### Density and volume per atom of crystals of two elements

For this exercise I calculated the density and volume per atom of 11 crystals of two elements with WC, running SIESTA, and collected the results in the table below. The mean atomic mass column is taken from the formula, not from the calculations.

| crystal | density (g/cm³) | volume per atom (Å³) | mean atomic mass (u) |
|---|---|---|---|
| ScN (zinc blende) | 3.43 | 14.261 | 29.48 |
| MoB (Cmcm) | 8.64 | 10.254 | 53.38 |
| Zn5Ga (P-6m2) | 7.70 | 14.260 | 66.10 |
| AgPd3 (I4/mmm) | 11.70 | 15.150 | 106.78 |
| MgC2 (I4/mmm) | 2.23 | 11.997 | 16.11 |
| TiMo (CsCl type) | 7.73 | 15.456 | 71.91 |
| PbTe (P6_3/mmc) | 6.63 | 41.901 | 167.40 |
| Si5Ge3 (P-43m) | 3.47 | 21.423 | 44.79 |
| K2O (antifluorite) | 2.46 | 21.217 | 31.40 |
| MgH2 (fluorite) | 1.65 | 8.821 | 8.77 |
| NiCu (CsCl type) | 9.32 | 10.890 | 61.12 |

Crystals with a higher mean atomic mass mostly have a higher density as well. Compare PbTe with NiCu: with mean atomic mass values of 167.40 u and 61.12 u, the mean atomic mass of PbTe is higher. Its density, however, is lower, at 6.63 g/cm³ against 9.32 g/cm³.

The atoms in PbTe are heavier than those in NiCu, yet PbTe is less dense. The larger volume per atom accounts for this: 41.901 Å³ against 10.890 Å³, and density is simply mean atomic mass over volume per atom. Of all entries, AgPd3 has the highest density, at 11.70 g/cm³, and MgH2 the lowest, at 1.65 g/cm³.